**Change in volume per atom and distance to the site's neighbours of point defects in crystals that contain arsenic**

This table covers 18 point defects in crystals that contain arsenic. For each crystal it gives the change in volume per atom and distance to the site's neighbours. The values come from calculations with PBE in GPAW.

```
crystal      crystal structure                                            defect  change in volume (%)  mean distance to neighbours (Å)
Al2AsP                      Pm                                           16.7% C                -4.458                            2.025
BAs                      I-4m2  6.25% C, −0.8% biaxial strain in the (001) plane                -0.235                            2.074
Al4Ga2As5P                P3m1                                            25% Be                -4.564                            2.328
Ga3AlAs4                  Amm2                                          12.5% Si                -0.259                            2.434
Ga3BiAs2                    Cm                                            25% Ge                -0.058                            2.478
ZnGeAs2                  I-42d                         S-doped, cell of 32 atoms                 0.208                            2.485
NaAlAsI                   Fmmm   12.5% Se, +1% biaxial strain in the (010) plane                -0.686                            2.491
AlGa5As6                    R3                         S-doped, cell of 24 atoms                 0.107                            2.502
In2AsP                    P3m1                        Ge-doped, cell of 36 atoms                -0.656                            2.513
AlInAsP                     Pm                        Ge-doped, cell of 24 atoms                 0.352                            2.557
AlNi2As                 Pmn2_1   25% Zn, −0.8% biaxial strain in the (001) plane                 0.265                            2.566
GaIn2SbAs2                P3m1                        Zn-doped, cell of 24 atoms                -0.483                            2.605
Na2LiGaAs2                Cmce                        Si-doped, cell of 24 atoms                 0.127                            2.616
Al2Ga2BiAs3                 Pm                                          12.5% Cd                 0.927                            2.684
ZnAs                      Pbca                                          12.5% Ga                 2.065                            2.687
GaAs                  wurtzite                        Pb-doped, cell of 36 atoms                 2.820                            2.745
Ga3SbAs2                  P3m1                        Te-doped, cell of 36 atoms                 0.974                            2.748
AlInSbAs                  Pmm2                        Hg-doped, cell of 32 atoms                -0.191                            2.751
```

Pb-doped GaAs has the largest change in volume per atom, with 2.820 %. Al4Ga2As5P with 25% Be has the smallest, with -4.564 %. The change in volume per atom and the distance to the site's neighbours tend to rise together. There may be exceptions.

An exception is S-doped ZnGeAs2. Its change in volume per atom of 0.208 % is larger than the -0.483 % of Zn-doped GaIn2SbAs2. Its distance to the site's neighbours of 2.485 Å is smaller than the 2.605 Å of Zn-doped GaIn2SbAs2. Compare Ge-doped AlInAsP with Hg-doped AlInSbAs. The change in volume per atom is 0.352 % for Ge-doped AlInAsP and -0.191 % for Hg-doped AlInSbAs. Ge-doped AlInAsP thus has the larger change in volume per atom. Its distance to the site's neighbours is nevertheless smaller, with 2.557 Å versus 2.751 Å. This is another exception.